Calculated values of the elastic constant C13, elastic constant C12 and minimum optical phonon frequency follow for 8 crystals of space group R3m. The method is PBEsol, and the program is the unnamed code.

| crystal | C13 (GPa) | C12 (GPa) | min. optical phonon at Γ (cm⁻¹) |
|---|---|---|---|
| Cd3Hg2Te5 | 28 | 32.40 | 18.4 |
| CdTe | 28 | 33.77 | 23.8 |
| Ga2In5As7 | 33 | 38.50 | 25.5 |
| PtSn3SeS7 | 22 | 21.12 | 62.5 |
| AlInCdO4 | 126 | 119.93 | 68.7 |
| Al2SbP | 36 | 40.66 | 70.2 |
| VWC2 | 208 | 201.18 | 123.1 |
| VWCS | 182 | 90.66 | 169.1 |

A higher minimum optical phonon frequency generally goes with a higher elastic constant C13. An exception: PtSn3SeS7, with a higher minimum optical phonon frequency than Cd3Hg2Te5 (62.5 cm⁻¹ against 18.4 cm⁻¹), has an elastic constant C13 of 22 GPa, which is lower than the 28 GPa of Cd3Hg2Te5. The 3 crystals that contain cadmium have a mean minimum optical phonon frequency of 37.0 cm⁻¹. The others have a mean of 90.1 cm⁻¹. In the table, VWCS has the highest minimum optical phonon frequency, at 169.1 cm⁻¹, and Cd3Hg2Te5 has the lowest minimum optical phonon frequency, at 18.4 cm⁻¹.